The table below gives the Young's modulus and elastic constant C12 for 15 crystals that contain nitrogen. All values were obtained from PET-OMAD-S+D3(BJ) calculations carried out in UPET.

```
crystal             Young's modulus (GPa)  C12 (GPa)
GaB5N6 (P-62m)                     171.27      276.2
GaInB2N4 (P-42m)                   307.84      175.2
AlN (rock salt)                    547.38      158.8
Hf2SiN4 (I-42d)                    233.93      155.1
Y2Al3In3N8 (R-3m)                  275.52      151.9
Y2Al3GaN6 (P3m1)                   312.22      148.0
Sc2Ga3InN6 (P-3m1)                 287.67      145.3
YGaIn4N6 (P-3m1)                   225.56      144.4
YAl4N5 (I4/m)                      379.28      139.9
Y2ScGaN4 (R3m)                     230.20      136.9
ScAl2GaN4 (R3m)                    406.08      128.4
Y2Sc2AlN5 (R3m)                    331.12      117.4
AlGaIn4N6 (P3m1)                   157.78      112.5
Sc6AlN7 (R-3m)                     406.01      110.6
YInN2 (I4_1/amd)                   250.11       78.5
```

Across the crystals listed, the elastic constant C12 gives no reliable indication of the Young's modulus.